For this report I calculated the electron affinity and ionisation energy of 6 films with (11-20) faces, using vdW-DF-cx in VASP 6.6.1, and the results are gathered in the table below. All structures had first been relaxed with PBEsol, and these relaxed structures were then used for the calculations.

| crystal | crystal structure | film | electron affinity (eV) | ionisation energy (eV) |
|---|---|---|---|---|
| CdZnS2(11-20) | R3m | 7.9 Å | 4.1 | 6.10 |
| CdHgS2(11-20) | P3m1 | 4.1 Å | 4.1 | 5.94 |
| InCuTeS(11-20) | R3m | 8.4 Å | 4.7 | 4.92 |
| Ga3SbAs2(11-20) | P3m1 | 8.2 Å | 4.1 | 4.85 |
| SnPbSeS(11-20) | R3m | 6.3 Å | 4.0 | 4.34 |
| Na6BiSb(11-20) | P-6m2 | 13.4 Å | 3.5 | 3.61 |

On the whole, crystals with a higher ionisation energy also have a larger electron affinity, although the pattern is not perfect. CdZnS2(11-20) goes against this. Its ionisation energy is higher than that of InCuTeS(11-20) (6.10 eV against 4.92 eV), yet its electron affinity is smaller (4.1 eV against 4.7 eV). The ionisation energy ranges from 3.61 eV for Na6BiSb(11-20) up to 6.10 eV for CdZnS2(11-20).